Table of change in volume per atom and distance to the site's neighbours for point defects in crystals that contain titanium

The table below lists the change in volume per atom and distance to the site's neighbours of 11 point defects in crystals that contain titanium, as calculated with SevenNet-l3i5 in SevenNet.

```
crystal	crystal structure	defect	change in volume (%)	mean distance to neighbours (Å)
Zr5TiN6	P-6m2	20% Nb	-2.26	2.2230
SrLiTiH6	F-43m	V-doped, cell of 36 atoms	-1.44	1.7641
Ba3HfTi2O9	Pmm2	V-doped, cell of 30 atoms	-0.16	1.9901
TiNiO3	R-3	N-doped, cell of 40 atoms	0.10	2.0139
Ti3O	P-31c	F-doped, cell of 48 atoms	0.24	2.1624
Ti10Ga6C	P-31m	3.33% Ta	0.41	2.7175
Ti2O	CdI2 type	N-doped, cell of 27 atoms	0.60	2.1447
TiGeO4	I4_1/a	Nb-doped, cell of 24 atoms	0.61	2.1466
Ti2Ta2NbC5	R3m	16.7% Hf	0.68	2.2673
Ti3Nb3Al2C4	P-3m1	16.7% In	0.80	3.0365
TiAl3	I4/mmm	4.17% In	1.36	2.8878
```

On the whole, the crystals with the larger distance to the site's neighbours are also those with the larger change in volume per atom. Zr5TiN6 with 20% Nb and N-doped TiNiO3 form an exception: with distance to the site's neighbours values of 2.2230 Å and 2.0139 Å, the change in volume per atom of Zr5TiN6 with 20% Nb (-2.26 %) is smaller than that of N-doped TiNiO3 (0.10 %). Separating the 3 crystals that contain carbon from the others gives mean distances to the site's neighbours of 2.6738 Å and 2.1666 Å, respectively.